**Results for point defects in crystals that contain vanadium: maximum shift of a host atom and outward shift of the neighbours**

For 17 point defects in crystals that contain vanadium, the maximum shift of a host atom and outward shift of the neighbours were calculated with MACE-MPA-0 using MACE. The results are tabulated below.

```
crystal   crystal structure                                                                defect  max. shift of a host atom (Å)  mean outward shift of neighbours (Å)
VInC2                  P3m1                                           V vacancy, cell of 35 atoms                           1.42                                 0.611
Ca3VAs2C              P-6m2                                    As-on-C antisite, cell of 28 atoms                           0.66                                 0.660
Ti3VO8                   Pm                            Ti vacancy (site 1 of 3), cell of 23 atoms                           0.53                                 0.227
NbVO4                  Pmma                                           V vacancy, cell of 23 atoms                           0.48                                 0.231
TaNb2VO8               Cmm2                            Nb vacancy (site 2 of 2), cell of 23 atoms                           0.38                                 0.213
MgV2O6                 C2/m                             O vacancy (3-fold site), cell of 26 atoms                           0.35                                 0.347
HfTi2VO8               Cmmm              O vacancy (next to 1 Hf, 1 Ti and 1 V), cell of 23 atoms                           0.35                                 0.208
Na3VO4                I-42m  O vacancy, +2.4% biaxial strain in the (001) plane, cell of 31 atoms                           0.29                                 0.218
VO2                P4_2/mnm                                           V vacancy, cell of 23 atoms                           0.26                                 0.161
HfVO4                Pmn2_1                                    V-on-Hf antisite, cell of 24 atoms                           0.17                                -0.073
VReB4                 P-6m2                             B vacancy (site 1 of 2), cell of 23 atoms                           0.12                                 0.110
V6AlSb                 Pm-3                                    V-on-Sb antisite, cell of 32 atoms                           0.12                                -0.115
ZrVF6                 Fm-3m                                    Zr-on-V antisite, cell of 32 atoms                           0.08                                -0.030
Sr2VGaO6              Fm-3m                                    Ga-on-V antisite, cell of 40 atoms                           0.08                                 0.081
V3Co                  Pm-3n                                    V-on-Co antisite, cell of 32 atoms                           0.05                                -0.015
TaVC                   P3m1                                    Ta-on-V antisite, cell of 27 atoms                           0.04                                 0.036
VZn3             Cu3Au type                                    Zn-on-V antisite, cell of 32 atoms                           0.01                                 0.014
```

Where the maximum shift of a host atom was larger, the outward shift of the neighbours was usually larger too. Against this, the V-on-Sb antisite in V6AlSb had a larger maximum shift of a host atom than the Ta-on-V antisite in TaVC (0.12 Å and 0.04 Å), while its outward shift of the neighbours was smaller (-0.115 Å and 0.036 Å). The V-on-Hf antisite in HfVO4 and the Ga-on-V antisite in Sr2VGaO6 formed a further exception. The V-on-Hf antisite in HfVO4 had the larger maximum shift of a host atom (0.17 Å against 0.08 Å), yet its outward shift of the neighbours was smaller (-0.073 Å against 0.081 Å). The As-on-C antisite in Ca3VAs2C had the largest outward shift of the neighbours, at 0.660 Å, and the V-on-Sb antisite in V6AlSb the smallest, at -0.115 Å.